# Volume per atom and band gap for a set of crystals of space group I-42m

For 9 crystals of space group I-42m, the table shows the volume per atom and band gap. These were obtained from LDA calculations in GPAW.

```
crystal    volume per atom (Å³)  band gap (eV)
Mg2GaAuS4                 21.10           1.46
Zr3TiO8                   10.52           3.43
Ga3AlAs4                  22.35           0.82
NiSi3P4                   16.97           0.26
Hf3TiO8                   10.45           3.41
Ga4As3P                   21.73           0.77
In4SbP3                   26.57           0.21
In4BiP3                   27.14           0.00
In4AsP3                   25.26           0.35
```

The volume per atom of In4BiP3 is 27.14 Å³, the largest in the table. The volume per atom of Hf3TiO8 is 10.45 Å³, the smallest. As a tendency, the band gap is smaller in crystals whose volume per atom is larger. This does not hold for every pair. Ga3AlAs4 and NiSi3P4 go against this tendency. The volume per atom of Ga3AlAs4 is larger, 22.35 Å³ against 16.97 Å³. Yet its band gap is larger, 0.82 eV against 0.26 eV. Consider In4AsP3 25.26 Å³, In4SbP3 26.57 Å³, In4BiP3 27.14 Å³. Only one element changes, going down its group. The volume per atom grows each time.

As is usual for LDA, the volumes are likely slightly too small and the densities slightly too high.